Using GPAW at the PBEsol level, we obtain the minimum optical phonon frequency, volume per atom and density of states near the Fermi level for 8 crystals that contain germanium. The table below summarizes them. Unlike the other columns, the mean atomic mass requires no calculation, since the formula determines it.

```
crystal	min. optical phonon at Γ (cm⁻¹)	volume per atom (Å³)	mean atomic mass (u)	DOS within 0.2 eV of the Fermi level (states/eV per atom)
Co2NiGe (Heusler)	174	11.0	62.3	1.241
BaGeO3 (cubic perovskite)	174	12.1	51.6	0.176
W2Si3Ge (Amm2)	137	13.8	87.4	0.115
NbMoGe4 (P4/mmm)	127	15.4	79.9	0.318
Si2GeSnC2 (Imm2)	91	14.7	45.3	0.250
SiGePbC (P3m1)	49	19.8	80.0	0.131
CaAlGe (P-6m2)	38	22.4	46.6	0.346
Ti3AlGe (Pm-3m)	-121	19.8	48.6	0.921
```

On the whole, the volume per atom falls as the minimum optical phonon frequency rises, although the trend admits exceptions. One exception concerns NbMoGe4 and Si2GeSnC2: NbMoGe4 has the higher minimum optical phonon frequency, 127 cm⁻¹ compared with 91 cm⁻¹, but its volume per atom, 15.4 Å³, is larger than the 14.7 Å³ of Si2GeSnC2. A minus sign in front of a phonon frequency marks it as imaginary. The structure that yields it does not remain stable in this form.